A table of maximum atomic spin moment and gap between filled and empty levels for point defects in crystals that contain lithium

The table below lists the maximum atomic spin moment and gap between filled and empty levels of 15 point defects in crystals that contain lithium, and every value in it was calculated with r2SCAN in the unnamed plane-wave code. For these calculations we started from crystal structures that had been relaxed with PBE.

| crystal | crystal structure | defect | max. spin moment of an atom (μB) | gap between filled and empty levels (eV) |
|---|---|---|---|---|
| Li2Mn3CdO8 | R-3m | Li vacancy, cell of 27 atoms | 2.585 | 0.000 |
| LiAgCl2 | Pmn2_1 | Cl interstitial, +0.5% biaxial strain in the (001) plane, cell of 33 atoms | 0.233 | 0.199 |
| LiCoO2 | R-3m | Pb-doped, +2% biaxial strain in the (0001) plane, cell of 52 atoms | 1.921 | 0.000 |
| Li2TiCoO4 | C2/m | 25% Ni | 2.363 | 0.601 |
| Na4Li2MnCl8 | I4/mmm | middle pair of Br dopants, cell of 30 atoms | 4.467 | 3.748 |
| Li2TaNbO6 | R3 | Nb vacancy, cell of 39 atoms | 0.909 | 0.000 |
| Li2TiF6 | P4_2/mnm | F vacancy (site 1 of 2), cell of 35 atoms | 0.429 | 0.015 |
| NaLiCr2O4 | P-1 | Pb-doped, cell of 32 atoms | 2.450 | 0.365 |
| Li2MgMn3O8 | R-3m | Li vacancy, cell of 55 atoms | 2.572 | 0.000 |
| Na2LiRh3O6 | C2/m | F-doped, cell of 36 atoms | 0.479 | 0.660 |
| Li2PNO6 | R32 | 7.14% Pt | 0.808 | 0.000 |
| Li4SiO4 | P-1 | N-doped, cell of 36 atoms | 0.520 | 1.224 |
| LiF | rock salt | F vacancy, cell of 53 atoms | 0.016 | 1.734 |
| NaLiNbSbO6 | R3 | Mo-doped, cell of 40 atoms | 0.401 | 0.368 |
| LiCrO2 | C2/m | F-doped, cell of 32 atoms | 2.645 | 0.555 |

Of all the crystals listed, Na4Li2MnCl8 (middle pair of Br dopants) has the largest maximum atomic spin moment (4.467 μB) and the F vacancy in LiF the smallest (0.016 μB). Knowing the gap between filled and empty levels of a crystal in this table does not tell us much about its maximum atomic spin moment, since the two show no clear relation here.